Elastic constant C11, mean nearest-neighbour distance, Poisson's ratio and bulk modulus across a set of crystals of space group R-3m that contain oxygen

For this report, 12 crystals of space group R-3m that contain oxygen were studied. Their elastic constant C11, mean nearest-neighbour distance, Poisson's ratio and bulk modulus, as calculated with SevenNet-l3i5 in SevenNet, are shown in the table.

| crystal | C11 (GPa) | mean nearest-neighbour distance (Å) | Poisson's ratio | bulk modulus (GPa) |
|---|---|---|---|---|
| Nb2CO | 249.6 | 2.219 | 0.41 | 153 |
| LaAgO2 | 136.1 | 2.163 | 0.38 | 95 |
| MgZn4O5 | 266.2 | 2.155 | 0.33 | 168 |
| YAgO2 | 155.0 | 2.142 | 0.38 | 106 |
| InAgO2 | 152.1 | 2.139 | 0.38 | 111 |
| Mg3ZnO4 | 275.5 | 2.128 | 0.27 | 147 |
| Mg4ZnO5 | 276.8 | 2.127 | 0.25 | 145 |
| ScAgO2 | 184.9 | 2.109 | 0.38 | 124 |
| Mg2Pt3O8 | 219.6 | 2.063 | 0.38 | 117 |
| Sc3AlCd2O8 | 240.8 | 2.055 | 0.33 | 142 |
| LiAu3O2 | 80.2 | 1.942 | 0.43 | 63 |
| CuScO2 | 177.4 | 1.914 | 0.36 | 130 |

The highest elastic constant C11 is found for Mg4ZnO5 and the lowest for LiAu3O2, with values of 276.8 GPa and 80.2 GPa. The elastic constant C11 and the bulk modulus seem to follow each other: in most cases, a crystal with a higher elastic constant C11 also has a higher bulk modulus.

Mg4ZnO5 departs from this tendency: its elastic constant C11 is higher than that of Nb2CO (276.8 GPa against 249.6 GPa), yet its bulk modulus is lower (145 GPa against 153 GPa). Mg2Pt3O8 and CuScO2 also go against the tendency. Although Mg2Pt3O8 has a higher elastic constant C11 than CuScO2, at 219.6 GPa versus 177.4 GPa, the bulk modulus of Mg2Pt3O8 is lower, with 117 GPa against 130 GPa for CuScO2. A mean elastic constant C11 of 272.8 GPa is found for the 3 crystals that contain zinc, while the other crystals have a mean of 177.3 GPa. The series ScAgO2 184.9 GPa, YAgO2 155.0 GPa, LaAgO2 136.1 GPa changes only one element, which moves down a group of the periodic table. The elastic constant C11 decreases at each step.